This data set lists the Poisson's ratio, Debye temperature and longitudinal speed of sound of 11 crystals with the zinc-blende structure, all calculated with WC in GPAW.

| crystal | Poisson's ratio | elastic Debye temperature (K) | longitudinal speed of sound (km/s) |
|---|---|---|---|
| ScN | 0.365 | 496 | 7.77 |
| SiGe | 0.222 | 449 | 6.33 |
| TiC | 0.407 | 430 | 7.56 |
| TaC | 0.344 | 371 | 5.45 |
| MgS | 0.360 | 348 | 6.28 |
| SiSn | 0.244 | 320 | 5.00 |
| MgSe | 0.360 | 239 | 4.54 |
| InAs | 0.300 | 237 | 4.05 |
| ZnTe | 0.294 | 226 | 3.81 |
| MgTe | 0.358 | 181 | 3.70 |
| HgTe | 0.352 | 136 | 2.77 |

The highest Debye temperature in the table belongs to ScN, at 496 K. The lowest belongs to HgTe, at 136 K. The longitudinal speed of sound and the Debye temperature tend to go together in this table: a higher longitudinal speed of sound usually comes with a higher Debye temperature. Not every pair follows the trend. TiC, whose longitudinal speed of sound is higher than that of SiGe (7.56 km/s versus 6.33 km/s), has a Debye temperature of 430 K, which is lower than the 449 K found for SiGe. The 3 crystals that contain tellurium have a mean Debye temperature of 181 K, and the others one of 361 K.